The table lists 8 crystals with the wurtzite structure with their shear modulus and lattice parameter a, calculated with MACE-MPA-0 in MACE.

| crystal | shear modulus (GPa) | a (Å) |
|---|---|---|
| WN | 82 | 2.86 |
| ZrC | 52 | 3.85 |
| MgO | 50 | 3.29 |
| SnC | 49 | 3.57 |
| InAs | 22 | 4.37 |
| InSb | 18 | 4.68 |
| CdS | 15 | 4.20 |
| HgSe | 13 | 4.45 |

As a rule, the lattice parameter a falls as the shear modulus rises in this table. An exception is ZrC: its shear modulus is higher than that of MgO (52 GPa against 50 GPa), yet its lattice parameter a is larger (3.85 Å against 3.29 Å). InSb has the largest lattice parameter a (4.68 Å) and WN the smallest lattice parameter a (2.86 Å).